### Maximum shift of a host atom and gap between filled and empty levels of point defects in crystals that contain carbon

In this section we compare 15 point defects in crystals that contain carbon. With r2SCAN in VASP, we calculate their maximum shift of a host atom and gap between filled and empty levels, which the table lists.

| crystal | crystal structure | defect | max. shift of a host atom (Å) | gap between filled and empty levels (eV) |
|---|---|---|---|---|
| Si6GeC5 | P31m | Si vacancy (site 3 of 3), cell of 35 atoms | 1.825 | 0.1 |
| GeC | – | C-on-Ge antisite, sheet, cell of 32 atoms | 0.355 | 1.9 |
| SiGe3C4 | Cm | C vacancy (site 4 of 4), cell of 31 atoms | 0.174 | 0.2 |
| Si5SnC6 | C2 | C interstitial, cell of 37 atoms | 0.652 | 0.1 |
| Si5C3 | P-43m | C vacancy, cell of 31 atoms | 0.398 | 0.2 |
| C | diamond | Li interstitial, cell of 33 atoms | 0.093 | 0.0 |
| Ti2Si3C5 | P3m1 | C vacancy (site 2 of 5), cell of 29 atoms | 0.201 | 0.0 |
| Si8Ge7C | C2 | Si vacancy (site 3 of 4), cell of 31 atoms | 0.479 | 0.0 |
| SnGeSiC | P3m1 | Si interstitial, cell of 33 atoms | 1.448 | 0.0 |
| Ge5C3 | P-43m | C vacancy, cell of 31 atoms | 0.395 | 0.2 |
| Si2Ge2SnC | P3m1 | Sn-on-Ge antisite (next to 4 Si), cell of 24 atoms | 0.199 | 0.0 |
| CaCO3 | R-3c | O vacancy, cell of 39 atoms | 0.296 | 3.7 |
| Si5GeC6 | P3m1 | Cu interstitial, cell of 49 atoms | 0.118 | 0.0 |
| SiC | zinc blende | C-on-Si antisite, cell of 54 atoms | 0.183 | 1.7 |
| HfSiC2 | P3m1 | C vacancy (site 4 of 6), cell of 35 atoms | 0.087 | 0.0 |

Of all the crystals here, the Si vacancy in Si6GeC5 shows the largest maximum shift of a host atom, at 1.825 Å, while the C vacancy in HfSiC2 shows the smallest maximum shift of a host atom, at 0.087 Å. We find no clear connection between the maximum shift of a host atom and the gap between filled and empty levels of these crystals.